**Elastic constant C11 and bulk modulus for a set of crystals of space group I-4m2**

The table below lists the elastic constant C11 and bulk modulus of 17 crystals of space group I-4m2, calculated with r2SCAN in VASP.

\begin{tabular}{lrr}
\hline
crystal & C11 (GPa) & bulk modulus (GPa) \\
\hline
Ga2InAs3 & 126 & 66.7 \\
SiGe & 179 & 86.2 \\
AlIn2N3 & 286 & 161.2 \\
AlIn2AsP2 & 131 & 72.1 \\
GaB2PN2 & 460 & 215.7 \\
GaIn2AsP2 & 127 & 69.6 \\
Si2Ge & 185 & 88.4 \\
Ga2BAsP2 & 195 & 100.1 \\
Cd2HgTe3 & 63 & 40.2 \\
Ga3As2N & 182 & 93.4 \\
In3As2N & 129 & 74.5 \\
AlGa2As3 & 145 & 74.1 \\
AlIn2P3 & 138 & 75.5 \\
In3AsP2 & 115 & 64.6 \\
Mg3Hg2Te5 & 62 & 38.6 \\
Al3As2N & 195 & 100.8 \\
AlGa2P3 & 172 & 88.2 \\
\hline
\end{tabular}

Of the crystals in the table, GaB2PN2 has the highest elastic constant C11 (460 GPa) and Mg3Hg2Te5 the lowest (62 GPa). On the whole, the bulk modulus is higher where the elastic constant C11 is higher, though the tendency is not strict. The tendency does not hold for SiGe and AlGa2P3. Although the elastic constant C11 of SiGe is higher (179 GPa, compared with 172 GPa), its bulk modulus of 86.2 GPa is lower than the 88.2 GPa of AlGa2P3. The elastic constant C11 decreases monotonically in the series Al3As2N 195 GPa, Ga3As2N 182 GPa, In3As2N 129 GPa, in which one element descends through its group. Averaged over the 5 crystals that contain nitrogen, the elastic constant C11 is 250 GPa. For the others the average is 136 GPa.